# Density of states near the Fermi level and lattice parameter a of crystals of space group P4mm that contain nitrogen

The following table holds calculated values. It gives the density of states near the Fermi level and lattice parameter a for 6 crystals of space group P4mm that contain nitrogen. The calculations used LDA in Quantum ESPRESSO 7.5. The mean atomic mass is fixed by the composition. It was not calculated.

| crystal | mean atomic mass (u) | DOS within 0.2 eV of the Fermi level (states/eV per atom) | a (Å) |
|---|---|---|---|
| HfW2MoN2 | 111.69 | 0.326 | 3.0686 |
| HfCrW2N2 | 104.36 | 0.352 | 3.0240 |
| Nb2Cr2CN | 52.64 | 0.398 | 3.0203 |
| HfRu2MoN2 | 84.10 | 0.746 | 2.9672 |
| TiRu2MoN2 | 62.33 | 0.766 | 2.9471 |
| ZrRu2MoN2 | 69.55 | 0.768 | 2.9607 |

In most cases, the crystal with the larger lattice parameter a has the lower density of states near the Fermi level. ZrRu2MoN2 and TiRu2MoN2 go against this tendency. The lattice parameter a of ZrRu2MoN2 is larger, at 2.9607 Å against 2.9471 Å. Yet its density of states near the Fermi level is higher, at 0.768 states/eV per atom against 0.766 states/eV per atom. The mean lattice parameter a is 2.9583 Å for the 3 crystals that contain ruthenium. It is 3.0376 Å for all other crystals.